Here are the formation energy and density I calculated for 10 crystals that contain nickel, using PBE as implemented in VASP.

| crystal | formation energy (eV/atom) | density (g/cm³) |
|---|---|---|
| Fe5NiO8 (F-43m) | -1.155 | 5.28 |
| Al4Ni3Ag (R-3m) | -0.270 | 5.98 |
| ZrNiP2 (P4/nmm) | -0.977 | 6.02 |
| CoNiPtSi6 (I4mm) | -0.433 | 6.31 |
| La2AlNiO6 (R-3) | -2.697 | 6.69 |
| Ni3Si2Ge (Pmm2) | -0.355 | 6.86 |
| Mg3MnNi8Sn4 (Pm-3m) | -0.257 | 7.66 |
| InFeCo4NiSb (R3m) | 0.057 | 9.22 |
| Cd2Ni3Pd3N2 (P4mm) | 0.018 | 9.40 |
| Ni4CuAgSn2 (P4/mmm) | -0.091 | 9.43 |

The formation energy follows the density fairly well, in the sense that crystals whose density is higher mostly have a higher formation energy too. La2AlNiO6 and Al4Ni3Ag go against the trend. With a density of 6.69 g/cm³, La2AlNiO6 lies above Al4Ni3Ag at 5.98 g/cm³, while its formation energy is lower, at -2.697 eV/atom against -0.270 eV/atom.